The table below lists the minimum direct gaps of 8 crystals of space group Pnnm, as I calculated them with HSE06@PBE in GPAW. For the structures I relied on a prior relaxation with PBEsol. I did not calculate the mean atomic mass. It follows directly from the formula of each crystal.

| crystal | minimum direct gap (eV) | mean atomic mass (u) |
|---|---|---|
| AlHO2 | 7.98 | 15.0 |
| CaF2 | 9.10 | 26.0 |
| CaCl2 | 7.20 | 37.0 |
| ZnCl2 | 4.74 | 45.4 |
| CdCl2 | 4.16 | 61.1 |
| CaBr2 | 5.97 | 66.6 |
| CaI2 | 4.62 | 98.0 |
| RuTe2 | 1.69 | 118.8 |

- Of the crystals listed, CaF2 has the largest minimum direct gap (9.10 eV) and RuTe2 the smallest minimum direct gap (1.69 eV).
- Where the mean atomic mass is higher, the minimum direct gap tends to be smaller.
- I note CaF2 and AlHO2 as one departure from the rule. The mean atomic mass of CaF2 (26.0 u) is higher than that of AlHO2 (15.0 u), and still its minimum direct gap, 9.10 eV, is larger than 7.98 eV.
- The minimum direct gap drops steadily as the changing element moves down its group (CaF2 9.10 eV, CaCl2 7.20 eV, CaBr2 5.97 eV, CaI2 4.62 eV).
- A mean minimum direct gap of 6.72 eV is found for the 4 crystals that contain calcium, against 4.64 eV for the remaining ones.